Table of band gap and mean nearest-neighbour distance across crystals that contain oxygen

Using PBEsol in VASP, we computed the band gap and mean nearest-neighbour distance of 13 crystals that contain oxygen. The table summarizes what came out. Note for newcomers: the mean atomic mass column comes from the chemical formula, not from the calculations.

```
crystal,band gap (eV),mean atomic mass (u),mean nearest-neighbour distance (Å)
SiO2 (P4_32_12),5.552,20.0,1.62
ZrSnPb2O6 (Imm2),2.694,72.0,2.10
Bi2O3 (P2_1/c),2.134,93.2,2.17
HfCd2SiO6 (Cm),1.931,52.7,1.95
Ba2ScBiO6 (R-3),1.884,62.5,2.23
AlGa3Cu4O8 (P-3m1),1.108,38.6,1.88
GeNi2O4 (spinel),0.598,36.3,1.87
NbCuO3 (R-3c),0.343,40.9,1.96
MgSnO2 (P-4m2),0.000,43.8,2.08
Ni2CuO3 (C2/m),0.000,38.2,1.99
TaVO4 (Pmmm),0.000,49.3,1.98
Zr2TiWO8 (Pm),0.000,45.2,2.00
Ga2CuO4 (spinel),0.000,38.1,1.98
```

The largest mean nearest-neighbour distance in the table belongs to Ba2ScBiO6, and the smallest mean nearest-neighbour distance belongs to SiO2. In most rows, a larger mean nearest-neighbour distance is paired with a higher mean atomic mass. Treat this as a tendency, not a rule. A counterexample: Ni2CuO3 (mean nearest-neighbour distance 1.99 Å, mean atomic mass 38.2 u) and HfCd2SiO6 (mean nearest-neighbour distance 1.95 Å, mean atomic mass 52.7 u). The mean nearest-neighbour distance of Ni2CuO3 is larger, yet its mean atomic mass is lower.